Lattice parameter a, effective hole mass and density of crystals of space group P3m1 that contain selenium

We look at the lattice parameter a, effective hole mass and density of 6 crystals of space group P3m1 that contain selenium. The numbers are calculated, not measured. The method is r2SCAN+SOC, and the program is the unnamed code.

| crystal | a (Å) | hole mass (mₑ) | density (g/cm³) |
|---|---|---|---|
| MgPb5Te3Se3 | 4.310 | 0.504 | 5.861 |
| CdHgSnSe3 | 4.338 | 0.536 | 5.815 |
| BeCdHgSe3 | 4.083 | 0.173 | 6.226 |
| MgCdHgSe3 | 4.307 | 0.168 | 5.657 |
| ZnCdHgSe3 | 4.220 | 0.097 | 6.345 |
| MgCd5Te3Se3 | 4.468 | 0.248 | 5.282 |

Crystals with a larger lattice parameter a mostly have a larger effective hole mass as well. This is a tendency, not a strict rule. MgCdHgSe3 and BeCdHgSe3 do not fit the tendency. MgCdHgSe3 has a larger lattice parameter a (4.307 Å, against 4.083 Å for BeCdHgSe3). Its effective hole mass is smaller all the same (0.168 mₑ, against 0.173 mₑ). Compare MgPb5Te3Se3 with MgCdHgSe3. The lattice parameter a is almost equal, 4.310 Å against 4.307 Å. The effective hole mass, however, is 0.504 mₑ against 0.168 mₑ.